Computed distance to the site's neighbours and maximum atomic spin moment of point defects in crystals that contain phosphorus

This table collects calculated values of distance to the site's neighbours and maximum atomic spin moment for 9 point defects in crystals that contain phosphorus. The calculations used r2SCAN as implemented in the unnamed code.

| crystal | crystal structure | defect | mean distance to neighbours (Å) | max. spin moment of an atom (μB) |
|---|---|---|---|---|
| GaP | zinc blende | 6.25% Se | 2.603 | 0.31 |
| MgGeP2 | I-42d | 10% Ag | 2.495 | 0.12 |
| Mg2PN3 | Cmc2_1 | 12.5% Sb | 2.455 | 0.18 |
| CdGeP2 | I-42d | Nb-doped, cell of 32 atoms | 2.409 | 0.56 |
| LaRu4P12 | Im-3 | Mn-doped, cell of 34 atoms | 2.383 | 2.39 |
| Cu3PSe4 | Pmn2_1 | Co-doped, cell of 32 atoms | 2.375 | 1.86 |
| CuPN2 | I-42d | Ni-doped, cell of 64 atoms | 2.075 | 0.89 |
| AlGaPN | Pmn2_1 | 25% Mn | 1.985 | 3.41 |
| SrRuP2O8 | C2/m | Ge-doped, cell of 36 atoms | 1.751 | 1.42 |

As a rule, a larger distance to the site's neighbours goes with a smaller maximum atomic spin moment, though the rule need not hold for every pair. One exception is Mn-doped LaRu4P12. Its distance to the site's neighbours of 2.383 Å exceeds the 2.075 Å of Ni-doped CuPN2, but its maximum atomic spin moment (2.39 μB) is larger than that of Ni-doped CuPN2 (0.89 μB). The distance to the site's neighbours is largest for GaP with 6.25% Se (2.603 Å). It is smallest for Ge-doped SrRuP2O8 (1.751 Å).